The maximum zone-centre phonon frequency without LO shift and effective electron mass given here for 9 crystals of space group P6_3mc come from r2SCAN calculations in the unnamed plane-wave code.

```json
[
  {"crystal": "Zn2CdTe3", "max. phonon at Γ, no LO shift (cm⁻¹)": 196.13, "electron mass (mₑ)": 0.1},
  {"crystal": "MgZn2Te3", "max. phonon at Γ, no LO shift (cm⁻¹)": 295.17, "electron mass (mₑ)": 0.1},
  {"crystal": "Zn2GeO3", "max. phonon at Γ, no LO shift (cm⁻¹)": 525.13, "electron mass (mₑ)": 0.3},
  {"crystal": "YInCO", "max. phonon at Γ, no LO shift (cm⁻¹)": 577.53, "electron mass (mₑ)": 0.3},
  {"crystal": "YScCO", "max. phonon at Γ, no LO shift (cm⁻¹)": 645.25, "electron mass (mₑ)": 0.8},
  {"crystal": "YGaCO", "max. phonon at Γ, no LO shift (cm⁻¹)": 661.63, "electron mass (mₑ)": 0.6},
  {"crystal": "YAlCO", "max. phonon at Γ, no LO shift (cm⁻¹)": 796.95, "electron mass (mₑ)": 0.5},
  {"crystal": "TiC", "max. phonon at Γ, no LO shift (cm⁻¹)": 869.85, "electron mass (mₑ)": 0.8},
  {"crystal": "Al2BN3", "max. phonon at Γ, no LO shift (cm⁻¹)": 1185.73, "electron mass (mₑ)": 0.5}
]
```

Of these crystals, Al2BN3 has the highest maximum zone-centre phonon frequency without LO shift, at 1185.73 cm⁻¹, and Zn2CdTe3 the lowest maximum zone-centre phonon frequency without LO shift, at 196.13 cm⁻¹. The effective electron mass mostly follows the maximum zone-centre phonon frequency without LO shift, being larger in crystals whose maximum zone-centre phonon frequency without LO shift is higher. Against this, Al2BN3 has a higher maximum zone-centre phonon frequency without LO shift than YScCO (1185.73 cm⁻¹ against 645.25 cm⁻¹) but a smaller effective electron mass (0.5 mₑ against 0.8 mₑ).